**Minimum direct gap and electron affinity in films with (11-20) faces**

Using GPAW and PBE+D3(BJ), I worked out the minimum direct gap and electron affinity of 12 films with (11-20) faces. The results are gathered in the table. I used crystal structures that had already been relaxed with PBE.

```
crystal              crystal structure                   film  minimum direct gap (eV)  electron affinity (eV)
ZnSiN2(11-20)                     R-3m                  7.1 Å                     0.18                     4.4
Al2Ga2BiSb2P(11-20)                  –  9 Å, P at the surface                     0.61                     4.2
Ga2AsP(11-20)                      R3m                  6.0 Å                     0.67                     4.8
In4CdAs4S(11-20)                   R3m                  6.5 Å                     0.86                     4.3
Ge3Sn(11-20)                       R3m        6.4 Å, H-capped                     1.20                     3.5
Cd3TeSeS(11-20)                   P3m1                  8.8 Å                     1.40                     4.2
ZnCdTe2(11-20)                    P3m1                  9.0 Å                     1.71                     3.7
MgCd2Te3(11-20)                   P3m1                  9.3 Å                     1.74                     3.7
AlGaAsN(11-20)                    P3m1                  3.6 Å                     2.17                     3.3
MgZnSe2(11-20)                    P3m1                  8.3 Å                     2.37                     3.7
ZnS(11-20)                    wurtzite                  5.8 Å                     2.76                     3.5
ZnBeTeS(11-20)                     R3m                  3.9 Å                     3.40                     2.6
```

I see a general tendency for the electron affinity to be smaller when the minimum direct gap is larger. It is a tendency, not a law. The rule does not hold for MgCd2Te3(11-20) compared with Ge3Sn(11-20). Its minimum direct gap is larger (1.74 eV versus 1.20 eV), but its electron affinity is larger (3.7 eV versus 3.5 eV). Averaging the minimum direct gap gives 2.08 eV for the 5 crystals that contain zinc and 1.24 eV for all the others. The minimum direct gaps range from 0.18 eV for ZnSiN2(11-20) up to 3.40 eV for ZnBeTeS(11-20).